# Computed substitution energy, distance to the site's neighbours and change in volume per atom of aluminium-doped crystals

I computed substitution energy, distance to the site's neighbours and change in volume per atom for 10 aluminium-doped crystals with MACE-MPA-0, using MACE. The results are in the table.

\begin{tabular}{lrrrrr}
\hline
crystal & crystal structure & defect & substitution energy (eV) & mean distance to neighbours (Å) & change in volume (\%) \\
\hline
BN & wurtzite & Al-doped, cell of 48 atoms & 2.6 & 1.76 & 3.0 \\
KMgF3 & cubic perovskite & Al-doped, cell of 35 atoms & 1.5 & 1.86 & 0.7 \\
Zr2HfSiO8 & I-4 & Al-doped, cell of 48 atoms & 1.3 & 1.81 & 2.0 \\
Si5GeN8 & Pm & Al-doped, cell of 28 atoms & 0.9 & 1.83 & 1.4 \\
ThSiS & I4/mmm & Al-doped, cell of 30 atoms & 0.6 & 2.94 & 0.5 \\
MgCu4Sn & F-43m & Al-doped, cell of 24 atoms & 0.6 & 2.95 & -0.8 \\
Zn4BeTe4Se & R3m & Al-doped, cell of 30 atoms & 0.5 & 2.64 & -0.7 \\
Si7Ge & R3 & Al-doped, cell of 32 atoms & 0.2 & 2.49 & 0.4 \\
In4CdP4S & R3m & Al-doped, cell of 40 atoms & -0.7 & 2.44 & -1.4 \\
CdO & rock salt & Al-doped, cell of 32 atoms & -3.5 & 2.01 & -1.9 \\
\hline
\end{tabular}

The substitution energy is highest for Al-doped BN, with 2.6 eV, and lowest for Al-doped CdO, with -3.5 eV. The change in volume per atom and the substitution energy tend to rise together in this table. Compare Al-doped Si7Ge and Al-doped MgCu4Sn. The change in volume per atom of Al-doped Si7Ge is larger (0.4 % against -0.8 %), but its substitution energy, 0.2 eV, is lower than that of Al-doped MgCu4Sn, 0.6 eV.